Here I collect 10 point defects in crystals that contain lithium and give their substitution energy, maximum gap near the Fermi level and distance to the site's neighbours, each calculated with PBEsol using the unnamed code.

```
crystal     crystal structure                      defect  substitution energy (eV)  max. gap near the Fermi level (eV)  mean distance to neighbours (Å)
LiScS2                   R-3m   O-doped, cell of 52 atoms                    -2.000                                 1.4                            2.583
LiC2O2                   C2/m  Si-doped, cell of 50 atoms                    -0.150                                 1.6                            1.562
Li7TaO6                    R3  Na-doped, cell of 28 atoms                     1.409                                 4.4                            2.193
LiLaTi2O6                Pmm2  Nb-doped, cell of 40 atoms                     1.444                                 2.0                            1.970
LiNbO3                    R3c   B-doped, cell of 40 atoms                     2.702                                 3.0                            2.154
NaLiAg2Cl4               Pmm2  Pb-doped, cell of 32 atoms                     3.017                                 1.6                            2.971
LiLa2FeO6                 R-3   S-doped, cell of 40 atoms                     3.618                                 0.4                            2.174
NaLiAl2O4                C2/m  Ag-doped, cell of 32 atoms                     3.664                                 3.2                            2.334
LiO                  P6_3/mmc   K-doped, cell of 32 atoms                     3.737                                 2.0                            2.293
Li3N                   P6/mmm   C-doped, cell of 32 atoms                     3.979                                 0.5                            2.113
```

The maximum gap near the Fermi level and the substitution energy do not appear to be related in any clear way here. All defects here are neutral. Their energies refer to atoms exchanged with the pure elements.